Calculated volume per atom, effective electron mass and band gap for crystals of space group Pmm2 that contain oxygen

This table holds volume per atom, effective electron mass and band gap of 12 crystals of space group Pmm2 that contain oxygen. Each value is an r2SCAN result from VASP 6.6.1.

| crystal | volume per atom (Å³) | electron mass (mₑ) | band gap (eV) |
|---|---|---|---|
| MgZn3O4 | 11.831 | 0.2 | 1.705 |
| Ta2O5 | 12.466 | 0.6 | 2.468 |
| LiZr2AlO6 | 12.829 | 0.6 | 2.790 |
| Sr2HfTiO6 | 13.020 | 1.3 | 2.686 |
| KScSn2O6 | 13.604 | 0.3 | 2.274 |
| Ba3ZrTi2O9 | 13.681 | 0.8 | 2.572 |
| TaNbO5 | 13.932 | 0.7 | 2.440 |
| NbPb2SbO6 | 16.242 | 0.5 | 0.788 |
| TiPbBi2O6 | 17.086 | 0.6 | 1.791 |
| HfPbBi2O6 | 17.261 | 0.6 | 1.235 |
| ZrPbBi2O6 | 17.521 | 0.6 | 1.276 |
| CsRb3Na2O6 | 20.550 | 1.6 | 1.188 |

The band gap ranges from 0.788 eV for NbPb2SbO6 to 2.790 eV for LiZr2AlO6. Crystals with a larger volume per atom mostly have a smaller band gap. The tendency does not always hold. For Ba3ZrTi2O9, the volume per atom is larger than for MgZn3O4 (13.681 Å³ against 11.831 Å³), and still its band gap is larger (2.572 eV against 1.705 eV).